Crystals of two elements: calculated densities of states near the Fermi level

The table lists the densities of states near the Fermi level of 12 crystals of two elements, as calculated with HSE06 in the unnamed code. The structures used here had been relaxed beforehand with PBEsol. The mean atomic mass is included for reference and follows from the formula rather than from the calculations.

```
crystal   structure  DOS within 0.2 eV of the Fermi level (states/eV per atom)  mean atomic mass (u)
Au5Sn           R32                                                       0.22                 183.9
Au2Sn        I4/mmm                                                       0.23                 170.9
AgAu2        I4/mmm                                                       0.24                 167.3
Ti3Au         Pm-3n                                                       0.59                  85.1
AlSb           Cmcm                                                       0.29                  74.4
AlSb      NiAs type                                                       0.30                  74.4
Mn3Sn      P6_3/mmc                                                       0.41                  70.9
MnGa4         Im-3m                                                       0.22                  66.8
Ti3Sn         Pm-3n                                                       1.25                  65.6
CoCu      CsCl type                                                       0.41                  61.2
AlNi3    Cu3Au type                                                       0.21                  50.8
MnB            Cmcm                                                       0.27                  32.9
```

For Ti3Sn a density of states near the Fermi level of 1.25 states/eV per atom was obtained, the highest in the set, and for AlNi3 one of 0.21 states/eV per atom, the lowest. The mean atomic mass does not follow the density of states near the Fermi level in any clear way here.